Exercise: formation energies for a set of crystals that contain cobalt

The formation energies of 21 crystals that contain cobalt appear in the table that follows. They come from calculations with PBEsol, carried out in VASP. The mean atomic mass listed here is fixed by the formula and is not part of the computed data.

```
crystal	structure	mean atomic mass (u)	formation energy (eV/atom)
CoCuAg4Sn2	Pm	99	0.0931
Co5Pd3	Amm2	77	0.0701
CoNi2Rh	C2/m	70	0.0507
CoRuWMo	Pmmm	110	0.0305
Co3Ni3Mo2	Pmmm	68	-0.0112
AlCo4W	F-43m	74	-0.1001
TiNbCo8W2	P3m1	82	-0.1383
Zr2CoCu	Pm	76	-0.2534
ZrCo6Si2Sn4	P-6m2	75	-0.2808
TiCoNi2Ge4	Pm	64	-0.3046
Zr2InCo2	P4/mbm	83	-0.3992
CoHgPt2O4	P2/m	89	-0.4447
FeCo2NiB4	Pm	34	-0.4506
CoPdSi	Amm2	64	-0.4849
HfCoB2	I-4m2	65	-0.5104
CoNiPd2Si4	P2_1/m	55	-0.5401
TaCoNiSi2	I-4m2	71	-0.5598
Co2P	Pnma	50	-0.6349
Al3CoNi2	P2_1/m	43	-0.6507
Sr2MnCoO6	P4/mmm	39	-2.0853
La4Co3O10	I4/mmm	52	-2.5239
```

- Looking down the formation energy column, the values run from -2.5239 eV/atom for La4Co3O10 up to 0.0931 eV/atom for CoCuAg4Sn2.
- As a general tendency, where the formation energy is higher, the mean atomic mass is higher too.
- This does not hold for every pair. Although the formation energy of CoNi2Rh (0.0507 eV/atom) is higher than that of CoHgPt2O4 (-0.4447 eV/atom), the mean atomic mass of CoNi2Rh is lower: 70 u against 89 u.
- Likewise, Co3Ni3Mo2 has a higher formation energy than Zr2InCo2 (-0.0112 eV/atom and -0.3992 eV/atom respectively), while its mean atomic mass is lower (68 u and 83 u).
- The 3 crystals that contain oxygen have a mean formation energy of -1.6846 eV/atom, while the others average -0.2819 eV/atom.
- With formation energies of -0.4447 eV/atom and -0.4506 eV/atom, CoHgPt2O4 and FeCo2NiB4 are close in formation energy. Their mean atomic masses, however, are 89 u and 34 u respectively.